Calculated volume per atom, minimum optical phonon frequency, Fermi velocity and maximum zone-centre phonon frequency without LO shift for crystals of space group P4/mmm

The data set contains 8 crystals of space group P4/mmm. For each, the volume per atom, minimum optical phonon frequency, Fermi velocity and maximum zone-centre phonon frequency without LO shift were calculated with LDA, using GPAW 26.7.0.

| crystal | volume per atom (Å³) | min. optical phonon at Γ (cm⁻¹) | mean Fermi velocity (×10⁵ m/s) | max. phonon at Γ, no LO shift (cm⁻¹) |
|---|---|---|---|---|
| CuIr | 12.6 | 171.61 | 3.561 | 259 |
| Ta3Mo | 16.6 | 128.90 | 5.575 | 205 |
| Al2CuRu | 12.7 | 145.35 | 6.514 | 418 |
| NbAlIr2 | 14.2 | 106.82 | 6.757 | 364 |
| Al2CuRh | 12.8 | 132.81 | 7.553 | 378 |
| Hg2Pd | 20.9 | 48.58 | 7.842 | 192 |
| NbW3 | 15.7 | 149.91 | 8.269 | 264 |
| Hg2Pt | 21.2 | 51.44 | 10.329 | 174 |

The volume per atom ranges from 12.6 Å³ for CuIr to 21.2 Å³ for Hg2Pt. Across the table, the minimum optical phonon frequency mostly falls as the volume per atom rises, though not in every case. One case that departs from this is NbW3, whose volume per atom of 15.7 Å³ exceeds the 12.8 Å³ of Al2CuRh, while its minimum optical phonon frequency of 149.91 cm⁻¹ is higher than the 132.81 cm⁻¹ of Al2CuRh.